Product of resistivity and mean free path and volume per atom of elemental crystals

Below are the product of resistivity and mean free path and volume per atom of 15 elemental crystals. All values come from AM05 calculations run in VASP 6.6.1.

```json
[
  {"crystal": "Pt", "structure": "fcc", "resistivity × mean free path (×10⁻¹⁶ Ω m²)": 3.427, "volume per atom (Å³)": 14.91},
  {"crystal": "Ir", "structure": "fcc", "resistivity × mean free path (×10⁻¹⁶ Ω m²)": 3.659, "volume per atom (Å³)": 13.98},
  {"crystal": "Ni", "structure": "fcc", "resistivity × mean free path (×10⁻¹⁶ Ω m²)": 3.841, "volume per atom (Å³)": 10.34},
  {"crystal": "Ta", "structure": "bcc", "resistivity × mean free path (×10⁻¹⁶ Ω m²)": 4.128, "volume per atom (Å³)": 17.63},
  {"crystal": "Ti", "structure": "bcc", "resistivity × mean free path (×10⁻¹⁶ Ω m²)": 4.575, "volume per atom (Å³)": 16.55},
  {"crystal": "Al", "structure": "fcc", "resistivity × mean free path (×10⁻¹⁶ Ω m²)": 5.029, "volume per atom (Å³)": 16.08},
  {"crystal": "Ti", "structure": "fcc", "resistivity × mean free path (×10⁻¹⁶ Ω m²)": 5.273, "volume per atom (Å³)": 16.70},
  {"crystal": "Os", "structure": "hcp", "resistivity × mean free path (×10⁻¹⁶ Ω m²)": 5.497, "volume per atom (Å³)": 13.79},
  {"crystal": "Mo", "structure": "bcc", "resistivity × mean free path (×10⁻¹⁶ Ω m²)": 5.878, "volume per atom (Å³)": 15.29},
  {"crystal": "W", "structure": "bcc", "resistivity × mean free path (×10⁻¹⁶ Ω m²)": 7.979, "volume per atom (Å³)": 15.44},
  {"crystal": "Ag", "structure": "fcc", "resistivity × mean free path (×10⁻¹⁶ Ω m²)": 8.346, "volume per atom (Å³)": 16.64},
  {"crystal": "Li", "structure": "fcc", "resistivity × mean free path (×10⁻¹⁶ Ω m²)": 9.533, "volume per atom (Å³)": 20.80},
  {"crystal": "Ba", "structure": "bcc", "resistivity × mean free path (×10⁻¹⁶ Ω m²)": 24.410, "volume per atom (Å³)": 60.82},
  {"crystal": "Rb", "structure": "bcc", "resistivity × mean free path (×10⁻¹⁶ Ω m²)": 25.834, "volume per atom (Å³)": 91.16},
  {"crystal": "Sr", "structure": "bcc", "resistivity × mean free path (×10⁻¹⁶ Ω m²)": 32.836, "volume per atom (Å³)": 52.56}
]
```

Across the table, the product of resistivity and mean free path tends to be larger in crystals whose volume per atom is larger. Ta departs from this pattern relative to Mo. Its volume per atom is larger, 17.63 Å³ against 15.29 Å³, while its product of resistivity and mean free path is smaller, 4.128 ×10⁻¹⁶ Ω m² against 5.878 ×10⁻¹⁶ Ω m². The largest volume per atom in the table belongs to Rb, at 91.16 Å³, and the smallest to Ni, at 10.34 Å³. Averaged over the 7 crystals that have the bcc structure, the volume per atom is 38.49 Å³. For the rest it is 15.40 Å³.